**Values of distance to the site's neighbours, maximum gap near the Fermi level and substitution energy for vanadium-doped crystals**

This table lists the distance to the site's neighbours, maximum gap near the Fermi level and substitution energy of 12 vanadium-doped crystals, calculated with r2SCAN+D3(BJ) in the unnamed plane-wave code.

| crystal | crystal structure | defect | mean distance to neighbours (Å) | max. gap near the Fermi level (eV) | substitution energy (eV) |
|---|---|---|---|---|---|
| CaTa4O11 | P6_322 | V-doped, cell of 32 atoms | 1.91 | 2.4 | 2.809 |
| HfTiO4 | I-4m2 | V-doped, cell of 30 atoms | 1.95 | 1.9 | 2.825 |
| GaN | zinc blende | V-doped, cell of 32 atoms | 1.97 | 1.8 | 0.144 |
| CaTiO3 | Pnma | V-doped, cell of 40 atoms | 1.93 | 1.7 | 2.304 |
| Ge3N4 | P31c | V-doped, cell of 28 atoms | 1.85 | 1.3 | -1.017 |
| GeO2 | rutile | V-doped, cell of 24 atoms | 1.91 | 1.2 | -2.245 |
| AlP | zinc blende | V-doped, cell of 54 atoms | 2.38 | 1.1 | 1.280 |
| SiSe2 | Ibam | V-doped, cell of 36 atoms | 2.34 | 1.0 | -0.292 |
| CdTe | P3_121 | V-doped, cell of 24 atoms | 2.88 | 0.9 | 0.462 |
| MoS2 | R3m | V-doped, cell of 36 atoms | 2.35 | 0.8 | -0.064 |
| W2Se3S | P3m1 | V-doped, cell of 24 atoms | 2.43 | 0.8 | -0.381 |
| W4Te3S5 | Cm | V-doped, cell of 24 atoms | 2.42 | 0.6 | -0.452 |

In most cases, the crystals with a larger maximum gap near the Fermi level show a smaller distance to the site's neighbours. V-doped HfTiO4 and V-doped Ge3N4 go against the trend. With 1.9 eV against 1.3 eV, V-doped HfTiO4 has the larger maximum gap near the Fermi level, yet its distance to the site's neighbours of 1.95 Å is larger than the 1.85 Å of V-doped Ge3N4. V-doped GaN breaks the pattern too when set against V-doped GeO2. Its maximum gap near the Fermi level is larger (1.8 eV compared with 1.2 eV), but the distance to the site's neighbours of V-doped GaN (1.97 Å) is larger than that of V-doped GeO2 (1.91 Å). For the 4 crystals that contain oxygen, the mean maximum gap near the Fermi level comes to 1.8 eV. The remaining crystals average 1.0 eV. Each defect is neutral, and its energy assumes atoms are exchanged with the pure elements.